### Table: mean nearest-neighbour distance, maximum zone-centre phonon frequency without LO shift and formation energy for crystals that contain hafnium

The mean nearest-neighbour distance, maximum zone-centre phonon frequency without LO shift and formation energy of 7 crystals that contain hafnium follow, all computed in UPET with PET-OMat-S.

```
crystal	structure	mean nearest-neighbour distance (Å)	max. phonon at Γ, no LO shift (cm⁻¹)	formation energy (eV/atom)
HfTi2TaSi4	Pmmm	2.62	377.84	-0.4248
Zr2HfAl	Heusler	3.01	238.16	-0.0900
HfMoC	P3m1	2.18	615.39	-0.4614
HfV2	cubic Laves	2.73	255.34	0.0224
HfMo	CsCl type	2.87	170.46	0.0245
HfTi2CrN4	Cmmm	2.13	614.96	-1.4308
Hf2Ni	I4/mcm	2.68	224.34	-0.3286
```

The highest formation energy belongs to HfMo (0.0245 eV/atom), the lowest to HfTi2CrN4 (-1.4308 eV/atom). Across the table, mean nearest-neighbour distances and formation energies mostly rise together. Exceptions exist, among them Zr2HfAl and HfV2. The mean nearest-neighbour distance of Zr2HfAl is larger (3.01 Å versus 2.73 Å), while its formation energy is lower (-0.0900 eV/atom versus 0.0224 eV/atom).